# Volume per atom and formation energy of crystals that contain barium

For this exercise I calculated the volume per atom and formation energy of 10 crystals that contain barium with PBE, running CP2K 2026.2, and collected the results in the table below.

```
crystal             structure  volume per atom (Å³)  formation energy (eV/atom)
BaSrTa2N2O4             I-42m                13.676                      -2.409
Ba4Ti3SnO12               R3m                13.984                      -2.846
Ba2ZrNbO6              P4/mmm                14.789                      -3.037
Ba3TaSn2O9             P4/mmm                15.251                      -2.393
BaPbO3       cubic perovskite                17.005                      -1.640
BaPtP                   P2_13                24.356                      -1.097
BaSrAl2As2                 Pm                28.534                      -0.643
BaCd2As2                P-3m1                28.774                      -0.640
BaSrTi2Te6              P-6m2                32.304                      -1.032
Ba2HfTe4               I4/mmm                38.987                      -1.315
```

As a rule, where the volume per atom is larger, the formation energy is higher too. Compare Ba2HfTe4 with BaSrAl2As2: with volume per atom values of 38.987 Å³ and 28.534 Å³, the volume per atom of Ba2HfTe4 is larger. Its formation energy, however, is lower, at -1.315 eV/atom against -0.643 eV/atom. Of all entries, BaCd2As2 has the highest formation energy, at -0.640 eV/atom, and Ba2ZrNbO6 the lowest, at -3.037 eV/atom. The 5 crystals that contain oxygen have a mean formation energy of -2.465 eV/atom. For the others the mean is -0.945 eV/atom. PBE usually gives volumes slightly larger than measured, and so densities that are slightly too low.